Electron affinity, ionisation energy and band gap of films with (110) faces: calculated values

This table contains 8 films with (110) faces. Their electron affinity, ionisation energy and band gap were computed in GPAW with local orbitals with PBEsol. Before the values were calculated, the structures were relaxed with r2SCAN.

| crystal | crystal structure | film | electron affinity (eV) | ionisation energy (eV) | band gap (eV) |
|---|---|---|---|---|---|
| SiO2(110) | C222_1 | 4.4 Å | 2.041 | 8.12 | 6.1 |
| Ta2O5(110) | C2/c | 9.1 Å | 3.821 | 6.71 | 2.9 |
| Ba2YNbO6(110) | Fm-3m | 12.0 Å | 2.708 | 5.26 | 2.6 |
| CdGeP2(110) | I-42d | 4.0 Å | 4.372 | 5.56 | 1.2 |
| SiGe(110) | zinc blende | 15.7 Å, H-capped | 3.407 | 4.27 | 0.9 |
| SnPbTe2(110) | P4/mmm | 6.4 Å | 3.437 | 4.28 | 0.8 |
| MgGeP2(110) | I-42d | 6.1 Å | 4.734 | 5.27 | 0.5 |
| BAs(110) | zinc blende | 15.2 Å | 4.706 | 5.00 | 0.3 |

The largest electron affinity in the table is found for MgGeP2(110) (4.734 eV), the smallest for SiO2(110) (2.041 eV). Where the electron affinity is larger, the band gap is mostly smaller.

One exception is given by Ta2O5(110), whose electron affinity (3.821 eV) is larger than that of SiGe(110) (3.407 eV) while its band gap (2.9 eV) is larger than that of SiGe(110) (0.9 eV). Among the crystals, 3 contain oxygen. Their mean electron affinity is 2.857 eV, against 4.131 eV for the remainder.